# Calculated lattice parameter a, band gap, density and formation energy for crystals of space group P-4m2

I ran HSE06 calculations in the unnamed code on 14 crystals of space group P-4m2, and the table below collects their lattice parameter a, band gap, density and formation energy.

```
crystal	a (Å)	band gap (eV)	density (g/cm³)	formation energy (eV/atom)
Al3CuP2S2	3.8093	2.3	2.9	-0.846
Ga3CuP2S2	3.8147	1.8	4.2	-0.613
Al3CuP2Se2	3.8915	1.9	3.6	-0.767
Ga3CuP2Se2	3.8940	1.5	4.8	-0.569
InCuSe2	4.1331	0.7	5.6	-0.594
In2Ni2SnSb	4.3848	0.0	8.2	-0.213
HgPbSe2	4.5701	0.8	6.8	-0.316
In2Cu2SnSb	4.5728	0.0	7.5	-0.003
In2Ag2SnSb	4.7963	0.0	7.5	0.034
HgPbTe2	4.8170	0.5	6.6	-0.221
RhIrMo6	4.9298	0.0	12.0	-0.008
Al2W5Mo	4.9663	0.0	14.6	-0.090
TiAl2W5	4.9972	0.0	13.8	-0.118
Nb6CoRh	5.0812	0.0	9.1	-0.138
```

For formation energy, the range runs from -0.846 eV/atom for Al3CuP2S2 up to 0.034 eV/atom for In2Ag2SnSb. I see a tendency for a larger band gap to go with a lower formation energy. It is not without exceptions. I note an exception in Ga3CuP2Se2 and InCuSe2. The band gap is 1.5 eV for Ga3CuP2Se2 and 0.7 eV for InCuSe2, and the formation energy is -0.569 eV/atom and -0.594 eV/atom, so the formation energy of Ga3CuP2Se2 is higher.